**Crystals that contain sulfur: volume per atom, formation energy and density**

The following table gives the volume per atom, formation energy and density for 10 crystals that contain sulfur. The values are results of PBE+D3(BJ) calculations run in the unnamed plane-wave code. Mean atomic masses are also listed. They follow from the formula of each crystal rather than from the calculations.

| crystal | structure | volume per atom (Å³) | mean atomic mass (u) | formation energy (eV/atom) | density (g/cm³) |
|---|---|---|---|---|---|
| Ga12Te9SeS2 | P31m | 28.091 | 89 | -0.3634 | 5.24 |
| Al8Te2Se3S3 | P3m1 | 24.707 | 50 | -0.6168 | 3.38 |
| Ti3Si4SnS16 | I-4m2 | 21.804 | 37 | -0.7913 | 2.82 |
| Ti4Te3SeS4 | P3m1 | 21.231 | 65 | -1.1388 | 5.09 |
| ZrHf2VS8 | P-3m1 | 20.397 | 63 | -1.4579 | 5.13 |
| TaPt3Se6S2 | Pm | 20.273 | 109 | -0.4718 | 8.90 |
| Ta2Re2Te3S5 | Cm | 20.259 | 106 | -0.6562 | 8.73 |
| Pt2Se3S | P-3m1 | 19.117 | 110 | -0.3933 | 9.54 |
| TaW3Se4S4 | P3m1 | 18.939 | 98 | -0.8102 | 8.60 |
| V2W2SeS7 | Pm | 17.272 | 64 | -0.9231 | 6.19 |

The largest volume per atom in the table belongs to Ga12Te9SeS2 (28.091 Å³), whereas the smallest volume per atom is found for V2W2SeS7 (17.272 Å³). The data suggest an inverse link between volume per atom and density, in the sense that a lower density is mostly found together with a larger volume per atom. A counterexample is provided by TaPt3Se6S2 and V2W2SeS7. The former has the larger volume per atom, 20.273 Å³ as opposed to 17.272 Å³, but the higher density, 8.90 g/cm³ as opposed to 6.19 g/cm³. Since density is mean atomic mass over volume per atom, a larger volume per atom can be outweighed by heavier atoms. This is the case for TaPt3Se6S2, whose mean atomic mass of 109 u exceeds the 64 u of V2W2SeS7, making TaPt3Se6S2 the denser of the two. For the rest of the table the mean volume per atom is 19.634 Å³, whereas for the 4 crystals that contain tellurium it is 23.572 Å³.